The table lists the mean nearest-neighbour distance and formation energy of 16 crystals of space group Pmm2. All values were calculated with PBEsol in VASP.

```
crystal,mean nearest-neighbour distance (Å),formation energy (eV/atom)
Pb8Se5S3,2.9855,-0.537
HfAg5Sn2,2.9160,-0.043
Ag7Au,2.8460,-0.015
Ca2Mg2As2IBr,2.6952,-0.971
NiPd2Rh,2.5937,0.079
Ti2TaNbSi4,2.5847,-0.495
GaCu6Si,2.5247,-0.124
Al6Sb3As2P,2.4980,-0.258
In7BAs8,2.4918,-0.063
FeCoPd,2.4762,0.015
MnFeW2Si4,2.3948,-0.132
Cu3BiP,2.3760,0.128
CoNi3Si2Ge2,2.3380,-0.393
BaSrTi2O6,2.0778,-3.251
NaYZr2O6,2.0586,-3.197
MgGaP2C2,1.9154,0.234
```

No crystal in the table has a mean nearest-neighbour distance above that of Pb8Se5S3, which is 2.9855 Å. No crystal has one below that of MgGaP2C2, which is 1.9154 Å. Compare the formation energy with the mean nearest-neighbour distance. No clear pattern appears.